**Films that contain zirconium: minimum direct gap, surface energy and ionisation energy**

The table lists minimum direct gap, surface energy and ionisation energy for 11 films that contain zirconium. All values are calculated with PBEsol in Quantum ESPRESSO.

| crystal | crystal structure | film | minimum direct gap (eV) | surface energy (J/m²) | ionisation energy (eV) |
|---|---|---|---|---|---|
| MgZr2O5(001) | Cmcm | 15.6 Å | 3.96 | 1.6 | 5.40 |
| ZrO2(101) | P4_2/nmc | 8.8 Å | 3.82 | 1.2 | 6.82 |
| BaSrZr2O6(100) | I-42m | 5.8 Å | 3.80 | 1.0 | 5.10 |
| ZrSiO4(101) | I4_1/a | 12.9 Å | 3.64 | 1.6 | 5.89 |
| BaZrS3(100) | Pnma | 14.2 Å | 1.15 | 0.6 | 5.96 |
| ZrS2(010) | P2_1/c | 12.7 Å | 1.00 | 1.1 | 4.14 |
| ZrSiC2(11-20) | R3m | 9.9 Å | 0.88 | 1.3 | 3.66 |
| SrZrBi2(11-20) | R-3m | 4.3 Å | 0.73 | 0.6 | 4.17 |
| ZrGeTe4(110) | Cmc2_1 | 11.5 Å | 0.59 | 0.6 | 4.74 |
| CaZrNi2Sb2(11-20) | R3m | 4.3 Å | 0.40 | 1.3 | 3.56 |
| Zr4As4C(100) | I4/mmm | 9.3 Å | 0.29 | 0.7 | 4.50 |

On the whole, the higher the ionisation energy, the larger the minimum direct gap. Against the trend, ZrGeTe4(110) has a higher ionisation energy than ZrS2(010), 4.74 eV against 4.14 eV, while its minimum direct gap of 0.59 eV is smaller than the 1.00 eV of ZrS2(010). Mean minimum direct gap: 3.80 eV for the 4 crystals that contain oxygen, 0.72 eV for the rest.